## Computed minimum optical phonon frequency, maximum zone-centre phonon frequency without LO shift, minimum direct gap and mean nearest-neighbour distance of selected crystals that contain cadmium

Table contents: minimum optical phonon frequency, maximum zone-centre phonon frequency without LO shift, minimum direct gap and mean nearest-neighbour distance of 6 crystals that contain cadmium, from r2SCAN calculations performed with GPAW.

| crystal | min. optical phonon at Γ (cm⁻¹) | max. phonon at Γ, no LO shift (cm⁻¹) | minimum direct gap (eV) | mean nearest-neighbour distance (Å) |
|---|---|---|---|---|
| CsCdCl3 (cubic perovskite) | 49 | 233.18 | 3.009 | 2.8428 |
| CaCd2As2 (P-3m1) | 64 | 188.85 | 0.750 | 2.7787 |
| ZnCdTe2 (P-4m2) | 46 | 168.95 | 1.378 | 2.6999 |
| LiAlCd2Te4 (I-42m) | 45 | 309.68 | 2.068 | 2.6987 |
| ZnCdTeSe (Pmm2) | 49 | 179.96 | 1.037 | 2.5766 |
| CdGeCS (Pmm2) | 98 | 725.35 | 0.163 | 2.1220 |

Among the listed crystals, minimum direct gap is largest for CsCdCl3 (3.009 eV) and smallest for CdGeCS (0.163 eV). In most cases the minimum direct gap is smaller where the minimum optical phonon frequency is higher. For CsCdCl3 and ZnCdTe2 the trend does not hold: CsCdCl3 has the higher minimum optical phonon frequency (49 cm⁻¹, 46 cm⁻¹ for ZnCdTe2), and its minimum direct gap of 3.009 eV is larger than the 1.378 eV of ZnCdTe2.